The lattice parameter b and lattice parameter a shown below for 6 crystals of space group P2 that contain sulfur were calculated with PBE, with every run done in GPAW 26.7.0.

```json
[
  {"crystal": "TaCu2AgTe2S2", "b (Å)": 5.80, "a (Å)": 5.8231},
  {"crystal": "SiSnS4", "b (Å)": 5.93, "a (Å)": 7.0922},
  {"crystal": "WSiGeS6", "b (Å)": 7.38, "a (Å)": 6.2447},
  {"crystal": "SiGePbS6", "b (Å)": 7.41, "a (Å)": 6.6555},
  {"crystal": "HfSiGeS6", "b (Å)": 7.50, "a (Å)": 6.5454},
  {"crystal": "ZrSiGeS6", "b (Å)": 7.53, "a (Å)": 6.5393}
]
```

At the two ends of the lattice parameter b range stand ZrSiGeS6, at the top with 7.53 Å, and TaCu2AgTe2S2, at the bottom with 5.80 Å. Across the table, the lattice parameter a does not follow the lattice parameter b in any obvious way.